**Calculated lattice parameter a, Young's modulus, density and bulk modulus of crystals of space group Pmna**

The table lists the lattice parameter a, Young's modulus, density and bulk modulus of 6 crystals of space group Pmna, calculated with MACE-MPA-0 in MACE 0.3.16.

| crystal | a (Å) | Young's modulus (GPa) | density (g/cm³) | bulk modulus (GPa) |
|---|---|---|---|---|
| Al5CuO8 | 5.7289 | 230.8 | 4.059 | 206 |
| LiAl5O8 | 5.6816 | 297.0 | 3.506 | 200 |
| CdPdO2 | 5.6081 | 84.3 | 7.161 | 122 |
| TaPb2BiO6 | 5.9794 | 109.0 | 9.498 | 106 |
| In3Ru2Pb | 6.2121 | 106.1 | 9.343 | 87 |
| SiGe | 3.9432 | 116.0 | 3.848 | 79 |

- The highest Young's modulus in the table belongs to LiAl5O8, the lowest Young's modulus to CdPdO2.
- Crystals with a higher density tend to have a lower Young's modulus, though not without exception.
- The tendency does not hold for TaPb2BiO6 and CdPdO2. Although TaPb2BiO6 has a higher density (9.498 g/cm³, compared with 7.161 g/cm³), its Young's modulus is higher: 109.0 GPa against 84.3 GPa.